Density and mean nearest-neighbour distance of crystals that contain indium

Calculations with r2SCAN, run in VASP 6.6.1, supplied the density and mean nearest-neighbour distance of the 6 crystals that contain indium collected in the table below.

| crystal | structure | density (g/cm³) | mean nearest-neighbour distance (Å) |
|---|---|---|---|
| Zr4AlInN2 | P-6m2 | 6.55 | 2.465 |
| MgIn2S4 | spinel | 4.03 | 2.513 |
| AlInSbAs | Pmn2_1 | 4.93 | 2.569 |
| In3SbAsP | Pmm2 | 5.35 | 2.631 |
| RbKNaInCl6 | F-43m | 2.81 | 2.762 |
| In2S | Pn-3m | 3.23 | 2.794 |

Of all the crystals listed, Zr4AlInN2 has the highest density, namely 6.55 g/cm³, and RbKNaInCl6 the lowest, namely 2.81 g/cm³. There is a general trend linking the two properties. Crystals whose mean nearest-neighbour distance is larger mostly have a density that is lower. The trend does not always hold. In3SbAsP has a larger mean nearest-neighbour distance than MgIn2S4 (2.631 Å against 2.513 Å), yet its density is higher: 5.35 g/cm³ compared with 4.03 g/cm³. Calculations like these do not establish that every crystal listed can be made, and some exist only as theoretical proposals.